I've put the band gap and volume per atom of 8 crystals that contain germanium into the table below. The figures come from revPBE calculations run in Quantum ESPRESSO 7.5. Just to be clear, the mean atomic masses are not computed results but are simply derived from the formulae.

| crystal | structure | band gap (eV) | volume per atom (Å³) | mean atomic mass (u) |
|---|---|---|---|---|
| SiGeO4 | I-4 | 4.7 | 16.3 | 27.5 |
| SiGeO4 | Cmmm | 2.7 | 9.0 | 27.5 |
| GeO2 | P3_221 | 3.3 | 14.9 | 34.9 |
| GeC | zinc blende | 1.7 | 12.4 | 42.3 |
| Ge3C | P-4m2 | 0.0 | 17.8 | 57.5 |
| FeCo2Ge | Heusler | 0.0 | 12.0 | 61.6 |
| HgGeO3 | R-3c | 0.0 | 11.4 | 64.2 |
| WGe2 | I4/mmm | 0.0 | 15.6 | 109.7 |

The volume per atom is largest for Ge3C, at 17.8 Å³, and smallest for SiGeO4 (Cmmm), at 9.0 Å³. The band gap and the volume per atom seem to vary quite independently of each other in these crystals.